**Point defects in crystals that contain lanthanum compared by change in volume per atom, gap between filled and empty levels, substitution energy and distance to the site's neighbours**

This table gives calculated change in volume per atom, gap between filled and empty levels, substitution energy and distance to the site's neighbours of 6 point defects in crystals that contain lanthanum. The calculations were done with r2SCAN in VASP 6.6.1.

| crystal | crystal structure | defect | change in volume (%) | gap between filled and empty levels (eV) | substitution energy (eV) | mean distance to neighbours (Å) |
|---|---|---|---|---|---|---|
| La2O3 | Ia-3 | Y-doped, cell of 40 atoms | -1.20 | 3.818 | -0.260 | 2.33 |
| LaYTa2O8 | C2 | Nb-doped, cell of 24 atoms | 0.05 | 4.231 | 0.435 | 1.89 |
| KLaSiS4 | P2_1/m | Y-doped, cell of 28 atoms | -1.03 | 3.074 | 0.465 | 2.81 |
| La2YAlO6 | R-3 | Ca-doped, cell of 40 atoms | 0.10 | 0.000 | 4.026 | 2.27 |
| LaNbO4 | C2/c | Ca-doped, cell of 24 atoms | -1.78 | 0.000 | 4.394 | 2.48 |
| LaCrO3 | R-3c | Pb-doped, cell of 40 atoms | -0.39 | 0.000 | 7.168 | 2.73 |

For most crystals, the higher the substitution energy, the smaller the gap between filled and empty levels. Nb-doped LaYTa2O8 and Y-doped La2O3 go against this. Nb-doped LaYTa2O8 has the higher substitution energy (0.435 eV against -0.260 eV), yet its gap between filled and empty levels, 4.231 eV, is larger than that of Y-doped La2O3, 3.818 eV.

Only neutral defects are considered, and the reference for exchanged atoms is the pure elements.